Point defects in crystals that contain sulfur: gap between filled and empty levels and maximum atomic spin moment

Using VASP with HSE03, the gap between filled and empty levels and maximum atomic spin moment of 9 point defects in crystals that contain sulfur were calculated, and they are listed in the following table. All structures used here had first been relaxed with PBE.

```
crystal      crystal structure                                                                      defect  gap between filled and empty levels (eV)  max. spin moment of an atom (μB)
GeS                          –                                           Cl-doped, sheet, cell of 32 atoms                                     0.000                              0.12
Hf3Se2S4                     –                                           Br-doped, sheet, cell of 27 atoms                                     0.000                              0.12
GaS                          –                                           Sn-doped, sheet, cell of 36 atoms                                     0.335                              0.16
Ga4In2SeS5                   –                                           Cd-doped, sheet, cell of 36 atoms                                     0.763                              0.18
ZnS                   wurtzite  H interstitial, −0.5% biaxial strain in the (0001) plane, cell of 37 atoms                                     0.696                              0.20
B2TeS2                  I4_1md                                                  Sn-doped, cell of 30 atoms                                     0.347                              0.20
MgCdTeS                   P3m1          Cu-doped, +1% biaxial strain in the (0001) plane, cell of 36 atoms                                     0.330                              0.27
AlGa3S6                     Cm                                  Ga vacancy (site 3 of 3), cell of 29 atoms                                     0.410                              0.31
Bi2Sb2Te3S3                  –                                           Ti-doped, sheet, cell of 20 atoms                                     1.034                              0.85
```

On average, the maximum atomic spin moment is 0.44 μB for the 3 crystals that contain tellurium and 0.18 μB for the rest. As a tendency, the maximum atomic spin moment increases with the gap between filled and empty levels, so crystals with a larger gap between filled and empty levels mostly show a larger maximum atomic spin moment. Cd-doped Ga4In2SeS5 goes against this tendency: its gap between filled and empty levels is larger than that of Cu-doped MgCdTeS (0.763 eV against 0.330 eV), yet its maximum atomic spin moment is smaller (0.18 μB against 0.27 μB).